Calculated band gap and lattice parameter a of crystals with the rutile structure

The band gap and lattice parameter a of 6 crystals with the rutile structure were computed with optB86b-vdW. VASP was used for all runs, and the table shows the results.

```
crystal  band gap (eV)  a (Å)
SiO2               5.3   4.21
HfO2               3.9   4.83
TiO2               1.8   4.62
SnO2               0.8   4.79
TiS2               0.0   5.86
PbO2               0.0   5.04
```

Crystals with a larger band gap mostly have a smaller lattice parameter a. An exception to the trend: HfO2 has a larger band gap than TiO2 (3.9 eV against 1.8 eV), but a larger lattice parameter a (4.83 Å against 4.62 Å). Of all crystals in the table, TiS2 has the largest lattice parameter a and SiO2 the smallest.